### Computed electron affinity and band gap for sheets that contain aluminium

This brief records the electron affinity and band gap calculated for 11 sheets that contain aluminium. All values came from PBE+D3(BJ) calculations run in GPAW.

| crystal | form | electron affinity (eV) | band gap (eV) |
|---|---|---|---|
| AlCl3 | 5 layers | 2.1 | 5.32 |
| Li3AlGa2S6 | 2 layers | 4.5 | 2.32 |
| MgAl2H8 | 2 layers | 3.2 | 4.58 |
| AlGaIn2Se6 | single layer | 4.2 | 1.17 |
| AlAgCl4 | 4 layers | 3.5 | 2.92 |
| AlAuSe2 | 2 layers | 4.3 | 0.55 |
| AlHO2 | single layer | 1.4 | 4.27 |
| AlOF | single layer | 2.2 | 5.72 |
| AlCuI4 | 2 layers | 4.2 | 0.51 |
| AlClO | single layer | 2.0 | 5.89 |
| Al2PCl | single layer | 5.0 | 0.67 |

Al2PCl had the largest electron affinity, at 5.0 eV, and AlHO2 the smallest, at 1.4 eV. The band gap mostly fell as the electron affinity rose across the table. An exception appeared between AlOF and AlHO2. The electron affinity was 2.2 eV for AlOF and 1.4 eV for AlHO2, but the band gap was 5.72 eV and 4.27 eV, so the band gap of AlOF was larger. Likewise, Li3AlGa2S6 showed the larger electron affinity (4.5 eV, compared with 4.2 eV for AlCuI4), while its band gap was larger (2.32 eV, compared with 0.51 eV). Averaged over the 3 crystals that contain oxygen, the electron affinity was 1.9 eV, against 3.9 eV for the rest.